### Table of bulk modulus and elastic constant C44 for crystals that contain hafnium

We calculated the bulk modulus and elastic constant C44 of 10 crystals that contain hafnium with SevenNet-l3i5, using SevenNet, and list them in the following table.

```
crystal             bulk modulus (GPa)  C44 (GPa)
Hf2VRe3 (P6_3/mmc)                 231          3
Zr2Hf2TiS10 (R-3m)                 103         28
Ba3HfO5 (I4/mcm)                    57         33
HfGeO4 (I-4m2)                     167         44
Ba2HfNbO6 (P4/mmm)                 160         69
Hf5Al2C3 (R-3m)                    141         73
HfVO4 (P-42_1m)                    208         76
Zr3Hf2O10 (R-3m)                   238        146
Hf2NbO6 (P-3m1)                    257        149
Hf2TaC3 (P-3m1)                    266        185
```

Values of elastic constant C44 range from 3 GPa for Hf2VRe3 to 185 GPa for Hf2TaC3. A higher elastic constant C44 mostly goes with a higher bulk modulus, though not in every case. Exceptions exist. One is Hf5Al2C3, whose elastic constant C44 of 73 GPa is higher than the 3 GPa of Hf2VRe3, while its bulk modulus of 141 GPa is lower than the 231 GPa of Hf2VRe3.